The table below lists the density of states near the Fermi level and Fermi velocity of 10 crystals of space group P4/mmm that contain carbon. All values were calculated with LDA (VWN) in FLEUR. Before these calculations, the crystal structures had been relaxed with PBE.

| crystal | DOS within 0.2 eV of the Fermi level (states/eV per atom) | mean Fermi velocity (×10⁵ m/s) |
|---|---|---|
| NbVSiC | 0.670 | 4.279 |
| NbCrSiC | 0.666 | 3.186 |
| NbWSiC | 0.605 | 5.339 |
| TaNbSiC | 0.517 | 5.928 |
| TiNbSiC | 0.451 | 4.742 |
| HfNbCN | 0.365 | 7.748 |
| TaNbC2 | 0.342 | 8.519 |
| TiTaC2 | 0.304 | 6.642 |
| ZrTaC2 | 0.291 | 7.371 |
| HfTaC2 | 0.278 | 7.775 |

Crystals with a higher density of states near the Fermi level tend to have a lower Fermi velocity. The tendency does not hold for HfNbCN compared with TiTaC2. With 0.365 states/eV per atom its density of states near the Fermi level is higher than the 0.304 states/eV per atom of TiTaC2, while its Fermi velocity of 7.748 ×10⁵ m/s is higher than 6.642 ×10⁵ m/s.

The series TiTaC2 6.642 ×10⁵ m/s, ZrTaC2 7.371 ×10⁵ m/s, HfTaC2 7.775 ×10⁵ m/s replaces one element by the next one down its group at each step, and the Fermi velocity increases every time. Averaged over the 5 crystals that contain silicon, the Fermi velocity is 4.695 ×10⁵ m/s, and over the remaining ones it is 7.611 ×10⁵ m/s.